**Table of band gap and mean nearest-neighbour distance, crystals of space group R3m that contain antimony**

Calculated values (optB86b-vdW, VASP) of the band gap and mean nearest-neighbour distance are tabulated for 8 crystals of space group R3m that contain antimony. The mean atomic mass requires no calculation beyond the formula.

| crystal | mean atomic mass (u) | band gap (eV) | mean nearest-neighbour distance (Å) |
|---|---|---|---|
| GaBSbAs | 69 | 0.672 | 2.238 |
| AlGaSbAs | 73 | 0.000 | 2.532 |
| GeSb2Se4 | 90 | 0.241 | 2.793 |
| GaInSbAs | 95 | 0.000 | 2.632 |
| InAlSb2 | 96 | 0.262 | 2.723 |
| GaInSb2 | 107 | 0.000 | 2.717 |
| SnBiSbTe4 | 137 | 0.243 | 3.097 |
| BiSb | 165 | 0.000 | 3.026 |

SnBiSbTe4 has the largest mean nearest-neighbour distance (3.097 Å) and GaBSbAs the smallest mean nearest-neighbour distance (2.238 Å). A tendency is seen for the mean nearest-neighbour distance to be larger in crystals whose mean atomic mass is higher. An exception is GaInSb2: its mean atomic mass is higher than that of GeSb2Se4 (107 u against 90 u), yet its mean nearest-neighbour distance is smaller (2.717 Å against 2.793 Å).